## Computed Young's modulus and elastic constant C11 of crystals of space group I-4m2

Using the unnamed code with PBEsol, we calculated the Young's modulus and elastic constant C11 of 10 crystals of space group I-4m2, and the results are collected in the table.

| crystal | Young's modulus (GPa) | C11 (GPa) |
|---|---|---|
| Mg2Cd3Se5 | 41 | 75.8 |
| Cd5TeSe2S2 | 43 | 80.7 |
| Cd3Hg2SeS4 | 45 | 86.9 |
| CdHg4S5 | 44 | 88.4 |
| NbAl2Ni | 132 | 192.1 |
| CaCoNiSi2 | 163 | 197.1 |
| AlCuPt2 | 126 | 247.8 |
| ZrHfO4 | 118 | 346.6 |
| Si4PbC5 | 341 | 426.5 |
| Nb4CN2 | 402 | 647.0 |

Sorting by elastic constant C11 shows a tendency: the higher the elastic constant C11, the higher the Young's modulus, with some departures. Consider ZrHfO4 and NbAl2Ni. Although the elastic constant C11 of ZrHfO4 is higher (346.6 GPa against 192.1 GPa), its Young's modulus is lower: 118 GPa against 132 GPa.

Crystals that contain cadmium, 4 in all, reach a mean Young's modulus of 43 GPa. The remaining ones come to 214 GPa. Nb4CN2 has the highest Young's modulus in the table, at 402 GPa, and Mg2Cd3Se5 the lowest, at 41 GPa.